Table of elastic constant C12 and lattice parameter c for crystals with the rutile structure

The following table contains the elastic constant C12 and lattice parameter c of 9 crystals with the rutile structure. These values were obtained by calculation with r2SCAN, run in VASP.

| crystal | C12 (GPa) | c (Å) |
|---|---|---|
| WO2 | 347.5 | 2.68 |
| RuO2 | 270.5 | 3.11 |
| NbO2 | 263.6 | 2.92 |
| VO2 | 235.3 | 2.84 |
| HfO2 | 206.8 | 3.21 |
| TiO2 | 199.6 | 2.96 |
| PbO2 | 149.6 | 3.41 |
| CaH2 | 39.0 | 3.65 |
| MgH2 | 39.0 | 2.99 |

The elastic constant C12 and the lattice parameter c generally moved in opposite directions: a higher elastic constant C12 mostly went with a smaller lattice parameter c. One exception was RuO2, whose elastic constant C12 of 270.5 GPa was higher than the 235.3 GPa of VO2, while its lattice parameter c, 3.11 Å, was larger than that of VO2, 2.84 Å. Another such case was found for HfO2 and MgH2. Of the two, HfO2 had the higher elastic constant C12, at 206.8 GPa compared with 39.0 GPa for MgH2, but its lattice parameter c was larger, at 3.21 Å against 2.99 Å.